## Maximum shift of a host atom, defect formation energy and outward shift of the neighbours computed for point defects in crystals that contain copper

Table 1 gives calculated values of maximum shift of a host atom, defect formation energy and outward shift of the neighbours for 8 point defects in crystals that contain copper. The calculations used r2SCAN and were run in VASP.

| crystal | crystal structure | defect | max. shift of a host atom (Å) | defect formation energy (eV) | mean outward shift of neighbours (Å) |
|---|---|---|---|---|---|
| InCuO2 | R-3m | Cu-on-In antisite, cell of 28 atoms | 0.10 | 3.096 | -0.08 |
| CaCuSb | P6_3/mmc | Sb vacancy, cell of 23 atoms | 0.06 | 3.794 | -0.05 |
| CuS2 | Pa-3 | Cu-on-S antisite, cell of 24 atoms | 0.15 | 1.834 | -0.04 |
| CuPt2W | P4/mmm | Cu-on-Pt antisite, cell of 32 atoms | 0.07 | 0.856 | -0.04 |
| AlNiCu | P3m1 | Ni-on-Al antisite, cell of 27 atoms | 0.07 | -0.403 | -0.03 |
| Al4CuRu | R-3m | Ru vacancy, cell of 23 atoms | 0.04 | 1.827 | 0.03 |
| Cu3AgO2 | R-3m | Ag-on-Cu antisite, cell of 24 atoms | 0.23 | 0.631 | 0.23 |
| KCuH3 | I4/mcm | Cu vacancy, cell of 29 atoms | 1.03 | 0.638 | 0.61 |

The data show a tendency for the defect formation energy and the outward shift of the neighbours to move in opposite directions. A crystal with a higher defect formation energy mostly has a smaller outward shift of the neighbours. The trend does not hold for the Cu vacancy in KCuH3 relative to the Ni-on-Al antisite in AlNiCu. The defect formation energy is higher for the Cu vacancy in KCuH3 (0.638 eV) than for the Ni-on-Al antisite in AlNiCu (-0.403 eV). The outward shift of the neighbours of the Cu vacancy in KCuH3 (0.61 Å) is nonetheless larger than that of the Ni-on-Al antisite in AlNiCu (-0.03 Å). Of the crystals listed, the Sb vacancy in CaCuSb has the highest defect formation energy, at 3.794 eV. The lowest defect formation energy belongs to the Ni-on-Al antisite in AlNiCu, at -0.403 eV.